The ionisation energy and minimum direct gap shown here were calculated for 8 single layers with GPAW at the SCAN level. Before these calculations, the structures were relaxed with r2SCAN+D3(BJ).

| crystal | ionisation energy (eV) | minimum direct gap (eV) |
|---|---|---|
| GaS | 6.49 | 3.2 |
| MoS2 | 6.19 | 1.8 |
| CdCl2 | 8.37 | 4.6 |
| WMoTe2S2 | 5.24 | 1.4 |
| Sb2TeSe2 | 5.64 | 1.1 |
| InTe | 5.62 | 1.9 |
| Sn3Se2S4 | 6.79 | 1.9 |
| GaTeCl | 6.82 | 2.8 |

For most crystals, the higher the ionisation energy, the larger the minimum direct gap. MoS2 and InTe go against this. MoS2 has the higher ionisation energy (6.19 eV against 5.62 eV), yet its minimum direct gap, 1.8 eV, is smaller than that of InTe, 1.9 eV. CdCl2 has the largest minimum direct gap in the table (4.6 eV), and Sb2TeSe2 has the smallest minimum direct gap (1.1 eV).